### Work function and mean nearest-neighbour distance across films that contain nitrogen

Let's start with the table. It has 7 films that contain nitrogen, and the work function and mean nearest-neighbour distance for each come from calculations with PBEsol in the unnamed code.

```
crystal	crystal structure	film	work function (eV)	mean nearest-neighbour distance (Å)
WN2(11-20)	P-6m2	7.2 Å	3.94	1.59
AlIn2BN4(100)	I-4	4.6 Å	4.22	1.75
Co2NF(010)	C2/m	8.5 Å	5.47	1.86
CrW2MoN4(010)	Cm	7.1 Å	4.55	2.04
TaNbN(11-20)	P3m1	4.6 Å	3.58	2.05
Sc4AlN5(100)	C2/m	18.0 Å	3.22	2.10
MgSc2N(10-10)	P6_3/mmc	13.9 Å	3.16	2.40
```

Now compare work function with mean nearest-neighbour distance: crystals with a larger work function mostly have a smaller mean nearest-neighbour distance. Not every crystal fits, though. Co2NF(010) has a work function of 5.47 eV against 3.94 eV for WN2(11-20), but its mean nearest-neighbour distance, at 1.86 Å, is larger than the 1.59 Å of WN2(11-20).